### Table of mean nearest-neighbour distance, longitudinal speed of sound and shear modulus for crystals that contain selenium

This entry collects the mean nearest-neighbour distance, longitudinal speed of sound and shear modulus of 10 crystals that contain selenium. The values are results of LDA calculations performed with CP2K. The mean atomic mass given in the table is determined by the composition alone and does not derive from the calculations.

```
crystal   structure  mean atomic mass (u)  mean nearest-neighbour distance (Å)  longitudinal speed of sound (km/s)  shear modulus (GPa)
Sn6SeS5       P-3m1                  79.3                                2.856                               4.483                 36.7
InCuSeS          Cc                  72.3                                2.341                               4.480                 26.5
InCuSeS        Pmm2                  72.3                                2.350                               4.471                 25.8
Ca4Te3Se      Pm-3m                  77.8                                3.069                               4.443                 30.9
Sn3Se2S        Immm                  91.0                                2.891                               4.217                 35.6
SnSe      rock salt                  98.8                                2.944                               4.105                 36.2
GaAgSe2       I-42d                  83.9                                2.454                               4.005                 20.4
Cd2TeSe        P3m1                 107.8                                2.662                               3.436                 14.9
GeSnTeSe       Pmm2                  99.5                                2.796                               3.346                 18.0
Hg3PbSe4      P-43m                 140.6                                2.676                               2.708                  4.6
```

In general, a higher longitudinal speed of sound is accompanied by a higher shear modulus, though the relation is not strict. The tendency does not hold for InCuSeS (Cc) and SnSe. With a longitudinal speed of sound of 4.480 km/s, InCuSeS (Cc) lies above SnSe at 4.105 km/s, yet the shear modulus of InCuSeS (Cc) is lower, with 26.5 GPa against 36.2 GPa. An additional case of this kind is given by InCuSeS (Pmm2) and Sn3Se2S, for which the higher longitudinal speed of sound belongs to InCuSeS (Pmm2) (4.471 km/s, compared with 4.217 km/s for Sn3Se2S), whereas the shear modulus of InCuSeS (Pmm2) is lower (25.8 GPa, compared with 35.6 GPa). The 4 crystals that contain tin have a mean shear modulus of 31.6 GPa, while the remaining crystals have a mean of 20.5 GPa. The highest shear modulus in the table belongs to Sn6SeS5 (36.7 GPa). The lowest is that of Hg3PbSe4 (4.6 GPa).